Listed below are the density of states near the Fermi level and defect formation energy of 14 point defects in crystals that contain niobium, as calculated with PBEsol in Quantum ESPRESSO.

| crystal | crystal structure | defect | DOS within 0.4 eV of the Fermi level (states/eV per atom) | defect formation energy (eV) |
|---|---|---|---|---|
| NbP | WC type | Nb interstitial, cell of 37 atoms | 0.36 | 7.255 |
| TiNbC2 | R-3m | Ti vacancy, cell of 27 atoms | 0.27 | 7.079 |
| Sr3TiNb2O9 | P-3m1 | Nb-on-Sr antisite (site 1 of 2), cell of 30 atoms | 0.31 | 6.378 |
| NbMo2CN2 | P-6m2 | C interstitial, cell of 25 atoms | 0.29 | 5.686 |
| TiTaNb2N4 | P3m1 | Ta vacancy, cell of 31 atoms | 0.37 | 3.745 |
| TiTaNbC3 | P3m1 | N interstitial, cell of 25 atoms | 0.30 | 3.579 |
| ZrTiNbN3 | Imm2 | Zr vacancy, cell of 29 atoms | 0.36 | 2.922 |
| Nb4CN3 | P-3m1 | N vacancy (site 2 of 2), cell of 31 atoms | 0.33 | 2.902 |
| NbAlRu2 | Heusler | Ru vacancy, cell of 31 atoms | 0.32 | 2.614 |
| Zr2Nb3CN4 | Cm | N vacancy (site 3 of 4), cell of 29 atoms | 0.35 | 2.613 |
| TaNbN2 | P-3m1 | Nb vacancy, cell of 31 atoms | 0.28 | 2.295 |
| NbSi2 | I4/mmm | Si-on-Nb antisite, cell of 27 atoms | 0.36 | 1.775 |
| Nb3MoN4 | Pmm2 | Mo vacancy, cell of 31 atoms | 0.22 | 1.387 |
| Nb2CN | P3m1 | N-on-C antisite, cell of 36 atoms | 0.60 | -2.129 |

At the top end of the defect formation energy range stands the Nb interstitial in NbP with 7.255 eV. The bottom end is the N-on-C antisite in Nb2CN with -2.129 eV. As far as this table goes, defect formation energy does not follow density of states near the Fermi level in any clear way.

The defects are neutral, and their energies are for atoms exchanged with the pure elements.